Net spin moments per atom for a set of crystals with the spinel structure

This table contains net spin moments per atom of 10 crystals with the spinel structure. The values come from HSE06 calculations run in the unnamed plane-wave code. The geometries were taken from a previous relaxation with r2SCAN. The column for mean atomic mass is computed from the formula alone.

```
crystal   net moment per atom (μB)  mean atomic mass (u)
Fe2CoO4                      1.857                  33.5
Cr2CoO4                      1.286                  32.4
Cr2CdS4                      0.857                  49.2
ZnCr2S4                      0.857                  42.5
Ga2CoO4                      0.429                  37.5
Al2CoO4                      0.429                  25.3
Cr2FeTe4                     0.325                  95.7
Cr2FeO4                      0.286                  32.0
Cr2FeS4                      0.286                  41.2
Cr2FeSe4                     0.286                  68.0
```

The mean net spin moment per atom is 1.000 μB among the 4 crystals that contain cobalt and 0.483 μB among the rest. In this table, net spin moment per atom and mean atomic mass appear unrelated.